# Data for films that contain oxygen: calculated ionisation energy and minimum direct gap

This table collects calculated ionisation energy and minimum direct gap for 11 films that contain oxygen. The method throughout is WC, and the program is SIESTA. Before these calculations, the structures had been relaxed with another method, PBE.

| crystal | crystal structure | film | ionisation energy (eV) | minimum direct gap (eV) |
|---|---|---|---|---|
| SiGeO4(010) | Pc | 21.4 Å | 7.9 | 2.863 |
| Al2O3(100) | C2/m | 5.8 Å | 7.1 | 4.168 |
| LaClO(100) | P4/nmm | 4.1 Å | 7.0 | 4.735 |
| ZrHfO4(010) | Cmmm | 10.4 Å | 6.8 | 2.915 |
| Ge2N2O(010) | Cmc2_1 | 11.7 Å | 6.6 | 1.599 |
| ZnAlInO4(11-20) | R3m | 8.2 Å | 6.0 | 1.677 |
| AlInCdO4(11-20) | R3m | 5.0 Å | 5.6 | 0.892 |
| KCaCO3F(11-20) | P-6m2 | 5.2 Å | 5.3 | 4.389 |
| Mg3ZnO4(11-20) | P3m1 | 8.2 Å | 5.3 | 2.353 |
| Ba2ZnMoO6(110) | Fm-3m | 5.8 Å | 5.2 | 2.322 |
| HfO2(100) | P4_2/nmc | 9.0 Å | 5.0 | 3.320 |

Sorting the table by the ionisation energy leaves the minimum direct gap without any clear pattern. The ionisation energy ranges from 5.0 eV for HfO2(100) to 7.9 eV for SiGeO4(010).